For 9 crystals that contain sodium, the volume per atom and density were calculated with PBEsol+D3 using SIESTA 5.4.2, and the results are collected in the following table. The column for the mean atomic mass requires no calculation, as its values are determined by the chemical formula alone.

| crystal | structure | mean atomic mass (u) | volume per atom (Å³) | density (g/cm³) |
|---|---|---|---|---|
| CsK3Na4Se4 | P-43m | 55 | 32.869 | 2.77 |
| NaMgF3 | cubic perovskite | 21 | 12.080 | 2.87 |
| KNa3H4 | Pm-3m | 14 | 15.827 | 1.47 |
| Na2O | Pn-3m | 21 | 20.515 | 1.67 |
| KNaSe | half-Heusler | 47 | 31.016 | 2.52 |
| CsNaSe | half-Heusler | 78 | 38.480 | 3.38 |
| CsNaGeF6 | F-43m | 38 | 16.768 | 3.77 |
| BaNa3LuSe4 | P-43m | 77 | 31.471 | 4.09 |
| Na3BrCl2 | P-3m1 | 37 | 22.929 | 2.65 |

On the whole, the volume per atom follows the mean atomic mass, with crystals of higher mean atomic mass mostly showing a larger volume per atom. Comparing NaMgF3 with KNa3H4 shows a departure from the tendency: NaMgF3 has the higher mean atomic mass (21 u versus 14 u) but the smaller volume per atom (12.080 Å³ versus 15.827 Å³). Separating the table into the 4 crystals that contain selenium and the rest gives mean values of the volume per atom of 33.459 Å³ and 17.624 Å³ respectively.